**Computed substitution energy and distance to the site's neighbours of selected carbon-doped crystals**

Calculations with PBE in VASP 6.6.1 supplied the substitution energy and distance to the site's neighbours shown below for 12 carbon-doped crystals.

```json
[
  {"crystal": "B2PN", "crystal structure": "Cm", "defect": "C-doped, cell of 24 atoms", "substitution energy (eV)": 1.1, "mean distance to neighbours (Å)": 1.66},
  {"crystal": "Zr2AlN", "crystal structure": "P6_3/mmc", "defect": "C-doped, cell of 32 atoms", "substitution energy (eV)": 1.4, "mean distance to neighbours (Å)": 2.28},
  {"crystal": "In2PN", "crystal structure": "P3m1", "defect": "C-doped, cell of 36 atoms", "substitution energy (eV)": 1.6, "mean distance to neighbours (Å)": 2.25},
  {"crystal": "Mn2AlB2", "crystal structure": "Cmmm", "defect": "C-doped, cell of 25 atoms", "substitution energy (eV)": 1.9, "mean distance to neighbours (Å)": 1.68},
  {"crystal": "AlAs", "crystal structure": "zinc blende", "defect": "C-doped, cell of 32 atoms", "substitution energy (eV)": 2.0, "mean distance to neighbours (Å)": 2.01},
  {"crystal": "Al3B2P5", "crystal structure": "Imm2", "defect": "C-doped, cell of 30 atoms", "substitution energy (eV)": 2.8, "mean distance to neighbours (Å)": 1.80},
  {"crystal": "V3Sb3N8", "crystal structure": "R3", "defect": "C-doped, cell of 28 atoms", "substitution energy (eV)": 2.9, "mean distance to neighbours (Å)": 2.01},
  {"crystal": "GaInN2", "crystal structure": "P3m1", "defect": "C-doped, cell of 36 atoms", "substitution energy (eV)": 3.0, "mean distance to neighbours (Å)": 2.09},
  {"crystal": "ScGaN2", "crystal structure": "R-3m", "defect": "C-doped, cell of 28 atoms", "substitution energy (eV)": 3.3, "mean distance to neighbours (Å)": 2.21},
  {"crystal": "Al2Ga3InN6", "crystal structure": "Cm", "defect": "C-doped, cell of 24 atoms", "substitution energy (eV)": 3.4, "mean distance to neighbours (Å)": 2.05},
  {"crystal": "Sc4InN5", "crystal structure": "C2/m", "defect": "C-doped, cell of 30 atoms", "substitution energy (eV)": 3.6, "mean distance to neighbours (Å)": 2.29},
  {"crystal": "BaSi6N8", "crystal structure": "Imm2", "defect": "C-doped, cell of 30 atoms", "substitution energy (eV)": 3.9, "mean distance to neighbours (Å)": 1.77}
]
```

In this table the highest substitution energy belongs to C-doped BaSi6N8 (3.9 eV) and the lowest to C-doped B2PN (1.1 eV). Sorting the crystals by substitution energy leaves the distance to the site's neighbours without any clear pattern.

Only neutral defects are treated, and the energies refer to atoms exchanged with the pure elements.